Results for crystals that contain ruthenium: mean nearest-neighbour distance, Poisson's ratio and transverse speed of sound

The table below lists the mean nearest-neighbour distance, Poisson's ratio and transverse speed of sound of 10 crystals that contain ruthenium, as calculated with LDA in VASP. While the other values are calculated, the mean atomic mass is simply obtained from the chemical formula.

| crystal | mean nearest-neighbour distance (Å) | Poisson's ratio | transverse speed of sound (km/s) | mean atomic mass (u) |
|---|---|---|---|---|
| Al6NiRu (P-6m2) | 2.45 | 0.3551 | 3.11 | 40 |
| NiRuSi2 (P2_1) | 2.35 | 0.3072 | 3.75 | 54 |
| FeCoRuSi (F-43m) | 2.45 | 0.3304 | 3.40 | 61 |
| RuSi (CsCl type) | 2.51 | 0.3166 | 3.70 | 65 |
| Ga2NiRu (P4/mmm) | 2.51 | 0.3191 | 2.95 | 75 |
| FeRuSe4 (P2/m) | 2.35 | 0.2366 | 3.52 | 79 |
| RuAs2 (Pnnm) | 2.42 | 0.2261 | 3.74 | 84 |
| Zn2PdRu (Pmm2) | 2.59 | 0.3370 | 2.65 | 85 |
| RuGe (P2_13) | 2.43 | 0.3127 | 2.91 | 87 |
| IrRu (P4/mmm) | 2.67 | 0.2352 | 3.74 | 147 |

For most pairs of crystals in the table, the one whose transverse speed of sound is higher has the lower Poisson's ratio. The tendency does not hold for FeCoRuSi and RuGe. Here the crystal with the higher transverse speed of sound is FeCoRuSi (3.40 km/s against 2.91 km/s), but the Poisson's ratio of FeCoRuSi (0.3304) is higher than that of RuGe (0.3127).

Of the crystals in the table, NiRuSi2 has the highest transverse speed of sound, at 3.75 km/s, and Zn2PdRu the lowest transverse speed of sound, at 2.65 km/s. For RuSi and IrRu, the transverse speed of sound is almost equal, at 3.70 km/s and 3.74 km/s, whereas the Poisson's ratio is clearly different, at 0.3166 and 0.2352.